Calculated distance to the site's neighbours, maximum atomic spin moment and change in volume per atom of point defects in crystals that contain nitrogen

Calculated values of distance to the site's neighbours, maximum atomic spin moment and change in volume per atom for 12 point defects in crystals that contain nitrogen follow. Method: r2SCAN. Program: unnamed code.

| crystal | crystal structure | defect | mean distance to neighbours (Å) | max. spin moment of an atom (μB) | change in volume (%) |
|---|---|---|---|---|---|
| YN | P6_3/mmc | Si-doped, cell of 48 atoms | 2.6357 | 0.31 | 2.5 |
| AlGa7N8 | P3m1 | 14.3% Mg | 2.0514 | 0.69 | 1.9 |
| Li2PNO2 | Cmc2_1 | Si-doped, cell of 36 atoms | 1.6741 | 0.44 | 1.6 |
| Li4HN | I4_1/a | C-doped, cell of 60 atoms | 2.1366 | 0.48 | 1.4 |
| Y2CN2O2 | P6_3/mmc | B-doped, cell of 42 atoms | 1.3292 | 0.20 | 0.3 |
| AlN | zinc blende | Co-doped, cell of 54 atoms | 1.9409 | 2.72 | 0.3 |
| InN | wurtzite | Ag-doped, cell of 36 atoms | 2.2353 | 0.38 | 0.3 |
| HfTi2CN2 | Imm2 | Fe-doped, cell of 30 atoms | 2.2351 | 3.29 | 0.1 |
| NbMoN2 | P-6m2 | Mn-doped, cell of 36 atoms | 2.2438 | 3.90 | 0.0 |
| ZnSiN2 | I-42d | Cu-doped, cell of 40 atoms | 2.0325 | 0.55 | -0.2 |
| HfN | rock salt | Mn-doped, cell of 32 atoms | 2.2730 | 4.13 | -0.4 |
| AlGaPN | Pmn2_1 | 12.5% Mn | 2.0025 | 3.42 | -0.7 |

A larger maximum atomic spin moment mostly goes with a smaller change in volume per atom in this table. AlGa7N8 with 14.3% Mg runs against this: its maximum atomic spin moment is larger than that of B-doped Y2CN2O2 (0.69 μB against 0.20 μB), yet its change in volume per atom is larger (1.9 % against 0.3 %). Of all entries, Mn-doped HfN shows the largest maximum atomic spin moment (4.13 μB) and B-doped Y2CN2O2 the smallest maximum atomic spin moment (0.20 μB).